For 10 crystals that contain oxygen, the effective hole mass and effective electron mass were calculated with PBEsol using Elk 10.4.9, and the results are given in the following table. Relaxation of the crystal structures had been carried out beforehand with PBE. The mean atomic mass did not come from the calculations. It was obtained directly from the formula of each crystal.

```
crystal     structure  hole mass (mₑ)  mean atomic mass (u)  electron mass (mₑ)
YNbO4            Cmmm            2.32                  41.0               0.871
TiSiO4           Cmmm            1.81                  23.3               0.803
YAlO3            P3m1            1.36                  32.8               0.385
BaSrZrTiO6      F-43m            1.22                  46.0               0.605
CaO         rock salt            0.84                  28.0               0.564
MgO         rock salt            0.83                  20.2               0.335
Y2SeO2          P-3m1            0.64                  57.8               0.632
Na2Sn2O3         R-3m            0.23                  47.3               0.300
RbKSn2O3         R-3m            0.23                  58.6               0.313
K2Sn2O3          R-3m            0.22                  51.9               0.305
```

The table showed a tendency for the effective hole mass to be larger in crystals where the effective electron mass was larger. One exception was Y2SeO2, whose effective electron mass of 0.632 mₑ was larger than the 0.385 mₑ of YAlO3, while its effective hole mass, 0.64 mₑ, was smaller than that of YAlO3, 1.36 mₑ. Splitting the table gave a mean effective hole mass of 0.23 mₑ for the 3 crystals that contain tin and of 1.29 mₑ for the others. The effective hole mass ranged from 0.22 mₑ for K2Sn2O3 to 2.32 mₑ for YNbO4.